We look at 13 zinc-doped crystals. Their change in volume per atom and distance to the site's neighbours were calculated with PET-OMat-S. The code was UPET.

<table>
<tr><th>crystal</th><th>crystal structure</th><th>defect</th><th>change in volume (%)</th><th>mean distance to neighbours (Å)</th></tr>
<tr><td>InOF</td><td>Fddd</td><td>Zn-doped, cell of 24 atoms</td><td>-2.0</td><td>2.13</td></tr>
<tr><td>GaInN2</td><td>P3m1</td><td>Zn-doped, cell of 36 atoms</td><td>-1.5</td><td>2.05</td></tr>
<tr><td>Co2NiSi6</td><td>I4/mmm</td><td>Zn-doped, cell of 36 atoms</td><td>1.8</td><td>2.46</td></tr>
<tr><td>CdTe</td><td>P3_121</td><td>Zn-doped, cell of 24 atoms</td><td>-1.6</td><td>2.74</td></tr>
<tr><td>Al4Sb2AsP</td><td>R3m</td><td>Zn-doped, cell of 32 atoms</td><td>-0.3</td><td>2.51</td></tr>
<tr><td>CrCuS2</td><td>R3m</td><td>Zn-doped, cell of 28 atoms</td><td>0.9</td><td>2.60</td></tr>
<tr><td>Ru</td><td>fcc</td><td>Zn-doped, cell of 27 atoms</td><td>0.2</td><td>2.74</td></tr>
<tr><td>Ge</td><td>P4_32_12</td><td>Zn-doped, cell of 48 atoms</td><td>0.2</td><td>2.51</td></tr>
<tr><td>Cd2SnO4</td><td>Pbam</td><td>Zn-doped, cell of 28 atoms</td><td>-1.7</td><td>2.27</td></tr>
<tr><td>GaSb</td><td>zinc blende</td><td>Zn-doped, cell of 32 atoms</td><td>-0.4</td><td>2.65</td></tr>
<tr><td>Cu2O</td><td>Pn-3m</td><td>Zn-doped, cell of 24 atoms</td><td>0.9</td><td>1.93</td></tr>
<tr><td>BiFeO3</td><td>R3c</td><td>Zn-doped, cell of 30 atoms</td><td>-3.6</td><td>2.24</td></tr>
<tr><td>GaAlN2</td><td>I-42d</td><td>Zn-doped, cell of 32 atoms</td><td>1.3</td><td>2.03</td></tr>
</table>

Compare Zn-doped GaInN2 and Zn-doped GaAlN2. The distance to the site's neighbours is almost equal (2.05 Å, 2.03 Å). The change in volume per atom is not (-1.5 %, 1.3 %). Sorting by distance to the site's neighbours gives no clear order in change in volume per atom. The two look unrelated in this set.